We calculated the maximum shift of a host atom, outward shift of the neighbours and density of states near the Fermi level of 15 point defects in crystals that contain tin. The calculations used PBE and were run in the unnamed plane-wave code.

| crystal | crystal structure | defect | max. shift of a host atom (Å) | mean outward shift of neighbours (Å) | DOS within 0.4 eV of the Fermi level (states/eV per atom) |
|---|---|---|---|---|---|
| Ge2Sn3 | R-3m | Sn vacancy (next to 4 Sn), cell of 29 atoms | 0.64 | -0.53 | 0.276 |
| Si5Ge2SnC4 | P3m1 | Ge vacancy (3-fold site), cell of 47 atoms | 0.50 | -0.45 | 0.142 |
| GeSn | P2_1/m | Ge vacancy (next to 1 Ge and 3 Sn), cell of 23 atoms | 0.43 | -0.37 | 0.321 |
| Cu3AuSn4 | P2/m | Au vacancy, cell of 31 atoms | 0.17 | -0.14 | 0.377 |
| Ni7Sn4 | P-6m2 | Ni-on-Sn antisite (11-fold site), cell of 33 atoms | 0.13 | -0.09 | 0.748 |
| CuAuSn2 | P-6m2 | Cu-on-Sn antisite (next to 3 Au and 3 Cu), cell of 32 atoms | 0.13 | -0.09 | 0.369 |
| Sn4As3P | Pm-3m | As-on-Sn antisite (next to 6 As), cell of 32 atoms | 0.16 | -0.07 | 0.368 |
| AlCu3Ag3Sn | Pm | Sn vacancy, cell of 31 atoms | 0.47 | -0.06 | 0.320 |
| CdSnTeSe | R3m | Sn-on-Te antisite, cell of 28 atoms | 0.35 | -0.05 | 0.237 |
| Mg2Sn2As3 | R3m | Mg-on-Sn antisite (6-fold site), cell of 28 atoms | 0.18 | -0.05 | 0.344 |
| InAg6Sn | Pmm2 | Ag vacancy (site 4 of 4), cell of 31 atoms | 0.12 | -0.03 | 0.316 |
| La4InGe4Sn | P4/m | Sn-on-Ge antisite, cell of 30 atoms | 0.09 | 0.09 | 0.482 |
| Cu5AuSn2 | Amm2 | Sn-on-Cu antisite (site 3 of 3), cell of 32 atoms | 0.51 | 0.10 | 0.285 |
| Si5Ge3SnC3 | Cm | Si vacancy (site 1 of 5), cell of 23 atoms | 0.83 | 0.18 | 0.177 |
| GeSn2C | R3m | Sn vacancy (3-fold site), cell of 27 atoms | 0.57 | 0.46 | 0.286 |

The Ni-on-Sn antisite in Ni7Sn4 has the highest density of states near the Fermi level in the table, 0.748 states/eV per atom. The Ge vacancy in Si5Ge2SnC4 has the lowest, 0.142 states/eV per atom. In general, a higher density of states near the Fermi level goes with a smaller maximum shift of a host atom. The Au vacancy in Cu3AuSn4 and the Ag vacancy in InAg6Sn break the tendency. With 0.377 states/eV per atom, the Au vacancy in Cu3AuSn4 has a higher density of states near the Fermi level than the Ag vacancy in InAg6Sn, which has 0.316 states/eV per atom. Yet the maximum shift of a host atom of the Au vacancy in Cu3AuSn4, 0.17 Å, is larger than that of the Ag vacancy in InAg6Sn, 0.12 Å. The Sn vacancy in Ge2Sn3 and the Ge vacancy in Si5Ge2SnC4 also break the trend. The Sn vacancy in Ge2Sn3 has the higher density of states near the Fermi level (0.276 states/eV per atom against 0.142 states/eV per atom), but its maximum shift of a host atom is larger (0.64 Å against 0.50 Å). Of the crystals in the table, 3 contain carbon. They average 0.202 states/eV per atom in density of states near the Fermi level. The remaining crystals average 0.370 states/eV per atom. The Sn vacancy in AlCu3Ag3Sn and the Ag vacancy in InAg6Sn are close in density of states near the Fermi level, at 0.320 states/eV per atom and 0.316 states/eV per atom. In maximum shift of a host atom they are far apart, at 0.47 Å and 0.12 Å.